**The band gap and effective electron mass of crystals that contain oxygen from calculation**

For 9 crystals that contain oxygen, the band gap and effective electron mass given below were calculated with PBE in SIESTA 5.4.2. The calculations rest on structures relaxed earlier with r2SCAN. The column of mean atomic mass is fixed by the composition and does not depend on the calculations.

| crystal | structure | band gap (eV) | mean atomic mass (u) | electron mass (mₑ) |
|---|---|---|---|---|
| KHf2BiO6 | Amm2 | 3.50 | 70.1 | 1.091 |
| NaInW2O8 | I-4 | 2.03 | 52.8 | 0.810 |
| Zr3HfO8 | Amm2 | 4.06 | 48.3 | 0.809 |
| SiO2 | P3_221 | 6.10 | 20.0 | 0.747 |
| Sr2ZrHfO6 | P4mm | 3.46 | 54.1 | 0.603 |
| Ba2ZrTiO6 | P4/mmm | 2.23 | 51.0 | 0.591 |
| KHf2BiO6 | P4/mmm | 2.16 | 70.1 | 0.453 |
| LuInO3 | R-3c | 1.50 | 67.6 | 0.270 |
| Ba2ZrPbO6 | P4/mmm | 0.36 | 66.9 | 0.187 |

Ordered by band gap, the crystals fall roughly into the same order of effective electron mass. The trend does not hold for Sr2ZrHfO6 relative to NaInW2O8. The band gap is larger for Sr2ZrHfO6 (3.46 eV) than for NaInW2O8 (2.03 eV), while the effective electron mass is smaller for Sr2ZrHfO6 (0.603 mₑ) than for NaInW2O8 (0.810 mₑ). SiO2 has the largest band gap in the table, at 6.10 eV, and Ba2ZrPbO6 the smallest, at 0.36 eV. With a band gap of 3.50 eV, KHf2BiO6 (Amm2) nearly matches Sr2ZrHfO6 at 3.46 eV, yet the effective electron mass differs markedly, 1.091 mₑ against 0.603 mₑ.